Crystals of 5 elements and their formation energy, mean nearest-neighbour distance and density

For 10 crystals of 5 elements we ran PET-MAD-S 1.6 calculations in UPET. The table shows the resulting formation energy, mean nearest-neighbour distance and density. The mean atomic mass does not come out of the calculations but follows from the chemical formula.

```
crystal                formation energy (eV/atom)  mean nearest-neighbour distance (Å)  mean atomic mass (u)  density (g/cm³)
Cs2Sn2IBrCl4 (P4/mmm)                     -1.5416                               3.0624                    85            3.767
La4Cu2AgHgSb8 (I-42m)                     -0.7750                               3.0021                   123            7.803
AlGaIn4Sb3As3 (Cm)                        -0.2896                               2.6147                    96            5.351
Zr4Ti2NbMoSi8 (Cm)                        -0.7791                               2.5185                    55            5.634
Na2HgSiTeSe3 (Cm)                         -0.7152                               2.5145                    80            4.741
Au4Pb2SbAs2P (Cm)                          0.0168                               2.5086                   150            9.857
Al3Ga3SbAs3P2 (Cm)                        -0.4789                               2.4249                    58            4.208
Be2SiSnSb2As2 (P1)                        -0.1032                               2.3725                    70            4.984
YSc4AlIn2N8 (C2/m)                        -1.4431                               2.2292                    40            5.634
Ag3TeC3S2N3 (Cm)                           0.2423                               1.5862                    49            3.289
```

Among these crystals, Cs2Sn2IBrCl4 has the largest mean nearest-neighbour distance (3.0624 Å) and Ag3TeC3S2N3 the smallest (1.5862 Å). If you compare pairs of crystals, the one with the larger mean nearest-neighbour distance mostly also has the higher mean atomic mass. Not every pair follows this. For Cs2Sn2IBrCl4 the mean nearest-neighbour distance is 3.0624 Å and the mean atomic mass is 85 u. For Au4Pb2SbAs2P they are 2.5086 Å and 150 u. So the larger mean nearest-neighbour distance here comes with the lower mean atomic mass. Na2HgSiTeSe3 and Au4Pb2SbAs2P almost match in mean nearest-neighbour distance, at 2.5145 Å and 2.5086 Å, but differ clearly in mean atomic mass, at 80 u and 150 u.